The values in the table were not taken from experiment but calculated with PBEsol in GPAW 26.7.0: they gave the work function, surface energy and density of states near the Fermi level of 10 films with (001) faces.

| crystal | crystal structure | film | work function (eV) | surface energy (J/m²) | DOS within 0.2 eV of the Fermi level (states/eV per atom) |
|---|---|---|---|---|---|
| MgPb(001) | Pmma | 10.7 Å | 3.812 | 0.439 | 0.42 |
| ScBi(001) | rock salt | 8.9 Å | 4.085 | 0.597 | 0.22 |
| YSb(001) | rock salt | 15.3 Å | 4.136 | 0.645 | 0.14 |
| CuAu2(001) | C2/c | 6.8 Å | 5.147 | 1.089 | 0.27 |
| Ti(001) | fcc | 8.1 Å | 4.129 | 1.783 | 1.74 |
| ZrNbP(001) | Pnma | 8.2 Å | 4.071 | 2.306 | 0.58 |
| CoWP(001) | Pnma | 10.0 Å | 4.420 | 2.805 | 0.64 |
| Hf2TiN3(001) | Immm | 14.0 Å | 3.570 | 3.113 | 0.51 |
| WMo2(001) | Cmcm | 8.9 Å | 4.788 | 3.288 | 0.91 |
| WMo(001) | Pmmm | 6.7 Å | 4.836 | 3.436 | 0.88 |

On the whole, the density of states near the Fermi level was higher where the surface energy was higher. One exception was Hf2TiN3(001). Its surface energy of 3.113 J/m² was higher than the 1.783 J/m² of Ti(001), but its density of states near the Fermi level of 0.51 states/eV per atom was lower than the 1.74 states/eV per atom of Ti(001). At one end of the range stood WMo(001), with a surface energy of 3.436 J/m², the highest surface energy in the table. At the other end stood MgPb(001), with 0.439 J/m².